## Calculated surface energy and mean nearest-neighbour distance for films with (100) faces

This table covers 8 films with (100) faces and gives surface energy and mean nearest-neighbour distance for each. The values come from MACE-MPA-0 calculations run in MACE.

| crystal | crystal structure | film | surface energy (J/m²) | mean nearest-neighbour distance (Å) |
|---|---|---|---|---|
| MgHg2(100) | I4/mmm | 3.9 Å | 0.441 | 2.9950 |
| Hf2In5(100) | P4/mbm | 15.3 Å | 1.029 | 3.0180 |
| NaCuO2(100) | C2/m | 8.6 Å | 0.255 | 1.9795 |
| Fe2SiGe(100) | P2_1 | 13.7 Å | 1.556 | 2.3340 |
| HfTiO4(100) | P2_1 | 9.9 Å | 1.073 | 1.9445 |
| CoNiCu(100) | I4mm | 6.2 Å | 2.147 | 2.4119 |
| BaCaZr2O6(100) | Imm2 | 8.8 Å | 1.042 | 2.1361 |
| Si3GeC2(100) | Imm2 | 4.8 Å | 1.323 | 1.9581 |

Here the mean nearest-neighbour distance of a crystal does not help to predict its surface energy. NaCuO2(100) and HfTiO4(100) have nearly the same mean nearest-neighbour distance, 1.9795 Å and 1.9445 Å. Their surface energy differs clearly, 0.255 J/m² against 1.073 J/m². Of the crystals, 3 contain oxygen. Their mean surface energy is 0.790 J/m², against 1.299 J/m² for the others. No crystal in the table exceeds CoNiCu(100) in surface energy, at 2.147 J/m². None falls below NaCuO2(100), at 0.255 J/m².